In this round I calculated minimum direct gaps for 9 crystals of space group P4/mmm using Elk with LDA, and I list the values here. Before these calculations, the structures had been relaxed with r2SCAN. The column of mean atomic mass is derived from the formula of each crystal rather than calculated.

| crystal | mean atomic mass (u) | minimum direct gap (eV) |
|---|---|---|
| Li2ClF | 17 | 6.183 |
| CaF2 | 26 | 5.511 |
| Na2ClF | 25 | 4.982 |
| BaSrHf2O6 | 68 | 3.713 |
| ScNbPb2O6 | 65 | 1.416 |
| Sr2ScNbO6 | 41 | 0.888 |
| ScAlN2 | 25 | 0.580 |
| TaPbNO2 | 87 | 0.563 |
| Pb2SeS | 131 | 0.193 |

Of the crystals in the table, Li2ClF has the largest minimum direct gap (6.183 eV) and Pb2SeS the smallest minimum direct gap (0.193 eV). Broadly, a crystal with a larger minimum direct gap has a lower mean atomic mass in these results.

I note an exception in BaSrHf2O6 compared with ScAlN2: its minimum direct gap is larger (3.713 eV versus 0.580 eV), while its mean atomic mass is higher (68 u versus 25 u). The 3 crystals that contain fluorine have a mean minimum direct gap of 5.559 eV, while the others average 1.226 eV.